The table below lists 17 crystals of four elements together with their mean nearest-neighbour distance, formation energy and bulk modulus, all of which were calculated with PET-OMAD-S in UPET.

```
crystal      structure  mean nearest-neighbour distance (Å)  formation energy (eV/atom)  bulk modulus (GPa)
ZrHf2TiN4         Cmmm                                 2.20                      -1.937               246.1
YSc3GaN5            Cm                                 2.18                      -1.598               174.9
Y2Al3Ga3N8          Pm                                 1.93                      -1.085               157.5
Mg2SiGeN4         P2_1                                 1.85                      -1.004               161.7
Hf2Si2PBr         P4mm                                 2.65                      -0.833               119.5
KLiZnTe2         I-4m2                                 2.90                      -0.831                22.5
HfTi3Si3Ge          Pm                                 2.51                      -0.806               141.1
LiMgPtSn         F-43m                                 2.78                      -0.685                90.5
Zn4TeSeS2           Pm                                 2.37                      -0.632                63.0
SnPbTeSe           R3m                                 3.05                      -0.404                45.1
Al3In3AsP5          P1                                 2.41                      -0.360                71.0
AlGaIn4As6          Cm                                 2.52                      -0.248                56.8
Al2In2SbAs3       Amm2                                 2.54                      -0.228                55.4
Ga7Sb3As3P          P1                                 2.46                      -0.225                58.5
Al2In2Sb3As       Pmm2                                 2.65                      -0.127                48.5
Al2InBi2As          Cm                                 2.60                      -0.024                45.1
Si6GeSn4C           C2                                 2.32                       0.250                73.7
```

The table suggests that the bulk modulus runs against the formation energy, so that a higher formation energy generally goes along with a lower bulk modulus. Compare Si6GeSn4C with KLiZnTe2: Si6GeSn4C has the higher formation energy, 0.250 eV/atom against -0.831 eV/atom, while its bulk modulus of 73.7 GPa is higher than the 22.5 GPa of KLiZnTe2. The 4 crystals that contain nitrogen have a mean formation energy of -1.406 eV/atom, compared with -0.396 eV/atom for the remaining ones. Calculations of this kind do not show whether all of these crystals can actually be made, and some of them exist only on paper.